A comparison of maximum gap near the Fermi level and maximum atomic spin moment across point defects in crystals that contain nitrogen

The following table gives calculated values of maximum gap near the Fermi level and maximum atomic spin moment for 9 point defects in crystals that contain nitrogen. All values were obtained with r2SCAN+rVV10 in VASP 6.6.1.

| crystal | crystal structure | defect | max. gap near the Fermi level (eV) | max. spin moment of an atom (μB) |
|---|---|---|---|---|
| Al2GaBN4 | Pm | B vacancy, cell of 31 atoms | 2.8 | 0.3 |
| ZnSiN2 | Pna2_1 | 25% Ga | 3.3 | 0.2 |
| MnC2S2N2 | P-1 | S vacancy, cell of 27 atoms | 2.1 | 4.4 |
| ReNCl4 | I4 | S-doped, cell of 24 atoms | 0.9 | 0.5 |
| PdN2O6 | P2_1/c | Si-doped, cell of 36 atoms | 0.7 | 0.5 |
| BN | P-6m2 | 7.14% C | 3.1 | 0.3 |
| Ba2H3NO6 | P-62m | Y-doped, cell of 24 atoms | 3.1 | 0.3 |
| NaLiSi2Ge2N6 | Cm | 16.7% C | 2.4 | 0.4 |
| HgCN2 | P2_1/c | Cu-doped, cell of 32 atoms | 1.2 | 0.6 |

The maximum gap near the Fermi level ranges from 0.7 eV for Si-doped PdN2O6 to 3.3 eV for ZnSiN2 with 25% Ga. The maximum gap near the Fermi level and the maximum atomic spin moment move in opposite directions in most cases, though not in every pair of crystals. One departure concerns the S vacancy in MnC2S2N2 and Si-doped PdN2O6. With a maximum gap near the Fermi level of 2.1 eV, the S vacancy in MnC2S2N2 exceeds Si-doped PdN2O6 (0.7 eV), while its maximum atomic spin moment, at 4.4 μB, is larger than that of Si-doped PdN2O6, at 0.5 μB.